### Crystals that contain nitrogen and their density and mean nearest-neighbour distance

Calculations with ABINIT 10.8.3 at the revPBE level have now been completed for 13 crystals that contain nitrogen, and the table gives their density and mean nearest-neighbour distance. Calculations with revPBE tend to give slightly larger volumes than measured, and hence slightly lower densities.

```
crystal,structure,density (g/cm³),mean nearest-neighbour distance (Å)
AlB3N4,P-43m,3.4,1.65
B2PN,R3m,3.1,1.70
AlBN2,P-4m2,3.3,1.70
ZnSiN2,R3m,4.6,1.79
ZnGeN2,R3m,5.6,1.90
SiGe5N8,F-43m,5.9,1.91
GaAlN2,P3m1,4.6,1.93
Hf5SiN8,F-43m,9.7,2.02
ScGaN2,P3m1,4.4,2.02
GaInN2,P3m1,6.2,2.03
YGaN2,P3m1,5.0,2.06
InN,wurtzite,6.5,2.20
TaN,WC type,14.7,2.24
```

Ranked by density, TaN stands at the top with 14.7 g/cm³ and B2PN at the bottom with 3.1 g/cm³. As a rule, a higher density goes along with a larger mean nearest-neighbour distance in this table. The trend does not hold for ZnGeN2 and ScGaN2. Although ZnGeN2 has the higher density (5.6 g/cm³ against 4.4 g/cm³), its mean nearest-neighbour distance is smaller: 1.90 Å against 2.02 Å. One more exception appears for Hf5SiN8 and YGaN2. Even though Hf5SiN8 has the higher density, 9.7 g/cm³ versus 5.0 g/cm³ for YGaN2, the mean nearest-neighbour distance of Hf5SiN8 is smaller, with 2.02 Å versus 2.06 Å. Taking the 3 crystals that contain boron separately, their mean density is 3.3 g/cm³, and that of the others 6.7 g/cm³.